The following table reports calculated minimum direct gap and effective hole mass for 14 crystals that contain sulfur, obtained with r2SCAN+D4 in VASP. Unlike the other columns, the mean atomic mass does not result from the calculations and is obtained from the formula alone.

```
crystal      structure  minimum direct gap (eV)  hole mass (mₑ)  mean atomic mass (u)
ZnHgS2           P-4m2                      0.9            0.25                 82.52
Ga4TeSeS2         P3m1                      0.9            0.27                 68.70
Al4TeSeS2         P3m1                      1.8            0.31                 47.33
In4TeSeS2         P3m1                      0.7            0.32                 91.25
GaInS2          P6_3mc                      1.5            0.41                 62.17
MgZn3S4           P3m1                      2.9            0.54                 43.59
Al4Se3S           P3m1                      2.7            0.57                 47.11
BiSCl             Pnma                      2.3            0.82                 92.16
InBiS3             R3m                      1.5            0.82                 84.00
BiSI              Pnma                      2.1            1.07                122.65
Zn3Bi2S2Cl8       C2/m                      3.2            1.56                 64.12
Hg3Bi2S2Cl8       C2/m                      3.5            1.60                 91.16
Cd3Bi2S2Cl8       C2/m                      3.1            1.80                 73.53
Mg3Bi2S2Cl8       C2/m                      2.4            2.54                 55.91
```

A larger effective hole mass is, for most of the crystals, accompanied by a larger minimum direct gap. For BiSI and MgZn3S4 the trend is reversed: BiSI has the larger effective hole mass of the two (1.07 mₑ against 0.54 mₑ), while its minimum direct gap is smaller (2.1 eV against 2.9 eV). The mean effective hole mass is 1.66 mₑ among the 5 crystals that contain chlorine and 0.51 mₑ among the remaining ones. Of all entries, the effective hole mass is largest for Mg3Bi2S2Cl8, at 2.54 mₑ, and smallest for ZnHgS2, at 0.25 mₑ. The effective hole mass shows no monotonic trend along Al4TeSeS2 0.31 mₑ, Ga4TeSeS2 0.27 mₑ, In4TeSeS2 0.32 mₑ, although only one element changes, descending through its group.